# Results for point defects in crystals that contain aluminium: maximum shift of a host atom, defect formation energy and outward shift of the neighbours

The table lists the maximum shift of a host atom, defect formation energy and outward shift of the neighbours of 11 point defects in crystals that contain aluminium, calculated with MACE-MPA-0 in MACE.

```
crystal      crystal structure                                                                                 defect  max. shift of a host atom (Å)  defect formation energy (eV)  mean outward shift of neighbours (Å)
AlGa2SbP2                 P3m1                                                    Sb-on-Al antisite, cell of 24 atoms                           0.23                          2.07                                   0.2
ScAl2InO6                   R3                                                           In vacancy, cell of 39 atoms                           0.18                          7.24                                   0.1
Al4Ga4As5P3                 Pm                                      Al-on-As antisite (site 1 of 5), cell of 32 atoms                           0.12                          2.25                                   0.1
HfTaAlC                  P-3m1                                                           Hf vacancy, cell of 31 atoms                           0.08                          4.34                                   0.1
Al2NiCu                 P4/mmm                                                    Cu-on-Ni antisite, cell of 32 atoms                           0.03                          1.01                                   0.0
AlGaSbAs                  P3m1                                                    Ga-on-Al antisite, cell of 36 atoms                           0.03                          0.20                                   0.0
AlInO3                     R3c                                                            O vacancy, cell of 39 atoms                           0.47                          5.38                                   0.0
MgAl2              cubic Laves                                                    Al-on-Mg antisite, cell of 48 atoms                           0.04                          0.60                                   0.0
Ti2AlN                P6_3/mmc                                                    Al-on-Ti antisite, cell of 32 atoms                           0.04                          1.66                                   0.0
Al4AsP3                     Pm                                              P vacancy (site 1 of 3), cell of 31 atoms                           0.25                          3.71                                  -0.2
AlGa2As3                    Cm  Ga vacancy (site 1 of 2), −1.6% biaxial strain in the (10-10) plane, cell of 23 atoms                           0.32                          2.56                                  -0.3
```

- Crystals with a higher defect formation energy tend to have a larger maximum shift of a host atom as well.
- The trend does not hold for the In vacancy in ScAl2InO6 compared with the Ga vacancy in AlGa2As3. With a defect formation energy of 7.24 eV against 2.56 eV, the In vacancy in ScAl2InO6 still has the smaller maximum shift of a host atom, 0.18 Å against 0.32 Å.
- The defect formation energy ranges from 0.20 eV for the Ga-on-Al antisite in AlGaSbAs to 7.24 eV for the In vacancy in ScAl2InO6.

The defects are neutral, and their energies are for atoms exchanged with the pure elements.